We calculated the degree of spin polarisation near the Fermi level and net spin moment per atom of 16 crystals of space group Pmmm with r2SCAN, using VASP 6.6.1. The table collects the results. Structure relaxation was done separately, with PBEsol.

| crystal | degree of spin polarisation (%) | net moment per atom (μB) |
|---|---|---|
| Mn2Ni4AuPd | 47.28 | 1.314 |
| AlFePdRh | 45.52 | 0.906 |
| Mn2FePt | 18.83 | 2.393 |
| AlCoNiPt | 52.24 | 0.533 |
| Mn2FeNi3 | 34.15 | 1.925 |
| Fe2Co3Ni2Pt | 55.49 | 1.602 |
| Fe2CoNi5 | 34.07 | 1.395 |
| FeNiPdPt | 58.69 | 1.242 |
| Mn2AlAu | 45.80 | 1.764 |
| ErZrC4 | 55.52 | 0.465 |
| Fe2CoPt | 67.52 | 1.997 |
| Fe2CoPd | 69.41 | 2.013 |
| MnCoNi5Pt | 63.10 | 1.189 |
| CoCu3 | 43.67 | 0.456 |
| Fe2CoNi | 67.45 | 1.964 |
| ErScC4 | 43.54 | 0.471 |

The degree of spin polarisation near the Fermi level ranges from 18.83 % for Mn2FePt up to 69.41 % for Fe2CoPd. Knowing the net spin moment per atom of a crystal in this table tells us little about its degree of spin polarisation near the Fermi level. In Fe2CoNi 67.45 %, Fe2CoPd 69.41 %, Fe2CoPt 67.52 %, one element moves down its group, and the degree of spin polarisation near the Fermi level shows no steady trend. Split the table: 8 crystals contain cobalt. Their mean degree of spin polarisation near the Fermi level is 56.62 %, against 43.67 % for the rest.